We report calculated mean nearest-neighbour distance and work function for 8 films that contain silicon. Calculations used AM05 in SIESTA.

```json
[
  {"crystal": "Al2WMoSi2(100)", "crystal structure": "–", "film": "8 Å, Al at the surface", "mean nearest-neighbour distance (Å)": 2.5798, "work function (eV)": 2.998},
  {"crystal": "TiNi2SiGe2(110)", "crystal structure": "–", "film": "8 Å, Ti at the surface", "mean nearest-neighbour distance (Å)": 2.3361, "work function (eV)": 3.819},
  {"crystal": "HfPtSi2(100)", "crystal structure": "Pmn2_1", "film": "6.2 Å", "mean nearest-neighbour distance (Å)": 2.5247, "work function (eV)": 4.254},
  {"crystal": "CrPdSiSb(10-10)", "crystal structure": "–", "film": "7 Å, Si at the surface", "mean nearest-neighbour distance (Å)": 2.5241, "work function (eV)": 4.286},
  {"crystal": "WMoSi2Ge2(100)", "crystal structure": "–", "film": "8 Å, Ge at the surface", "mean nearest-neighbour distance (Å)": 2.5926, "work function (eV)": 4.294},
  {"crystal": "WMoSi4(100)", "crystal structure": "–", "film": "8 Å, Si at the surface", "mean nearest-neighbour distance (Å)": 2.5223, "work function (eV)": 4.357},
  {"crystal": "NiSi(010)", "crystal structure": "Pmmn", "film": "8.2 Å", "mean nearest-neighbour distance (Å)": 2.3098, "work function (eV)": 4.614},
  {"crystal": "WMoSi2As2(100)", "crystal structure": "–", "film": "8 Å, As at the surface", "mean nearest-neighbour distance (Å)": 2.6075, "work function (eV)": 4.655}
]
```

The data give no consistent trend linking mean nearest-neighbour distance to work function. The mean nearest-neighbour distance of WMoSi2As2(100), 2.6075 Å, is the maximum of the set. The minimum, 2.3098 Å, belongs to NiSi(010).